Results for crystals of space group P-4m2: lattice parameter a and density

The table below gives the lattice parameter a and density of 9 crystals of space group P-4m2, all calculated with WC in GPAW 26.7.0.

\begin{tabular}{lrr}
\hline
crystal & a (Å) & density (g/cm³) \\
\hline
Zr3HfO8 & 3.575 & 7.3 \\
Al3GaSb2As2 & 4.189 & 4.4 \\
AlGa3P4 & 3.879 & 3.6 \\
Al2Ga3InN6 & 3.229 & 5.4 \\
Cd2TeSe & 4.445 & 5.8 \\
Al2AsP & 3.944 & 3.1 \\
Cd2SeS & 4.205 & 5.3 \\
KInSe2 & 4.189 & 3.8 \\
HgZnTe2 & 4.429 & 7.0 \\
\hline
\end{tabular}

The density is highest for Zr3HfO8, at 7.3 g/cm³, and lowest for Al2AsP, at 3.1 g/cm³. The density does not follow the lattice parameter a in any clear way in this set.